Let us work through a set of 9 crystals of space group Pmm2 that contain germanium. Their density and mean nearest-neighbour distance were calculated with SIESTA at the PBEsol level and are listed below. The mean atomic mass is not a result of the calculations. It follows directly from the chemical formula.

| crystal | density (g/cm³) | mean nearest-neighbour distance (Å) | mean atomic mass (u) |
|---|---|---|---|
| LaPt2GeAs | 11.6 | 2.664 | 135.3 |
| SiGeSn2 | 5.0 | 2.566 | 84.5 |
| GaGe2Sn | 6.6 | 2.792 | 83.4 |
| CsLaAl2Ge2 | 4.9 | 2.793 | 78.5 |
| RbLaAl2Ge2 | 4.6 | 2.774 | 70.6 |
| VGeSnC | 5.7 | 2.127 | 63.6 |
| KLaAl2Ge2 | 4.2 | 2.755 | 62.9 |
| NaLaAl2Ge2 | 4.3 | 2.716 | 60.2 |
| Si7Ge | 2.7 | 2.370 | 33.7 |

- The density ranges from 2.7 g/cm³ for Si7Ge up to 11.6 g/cm³ for LaPt2GeAs.
- There is a clear tendency here: where the density is higher, the mean atomic mass is usually higher too.
- Compare VGeSnC and CsLaAl2Ge2. VGeSnC has the higher density, 5.7 g/cm³ against 4.9 g/cm³. But its mean atomic mass, 63.6 u, is lower than the 78.5 u of CsLaAl2Ge2.
- Why is CsLaAl2Ge2 less dense than VGeSnC when its atoms are heavier? Its volume per atom of 26.9 Å³ is enough larger than the 18.6 Å³ of VGeSnC to outweigh the extra mass.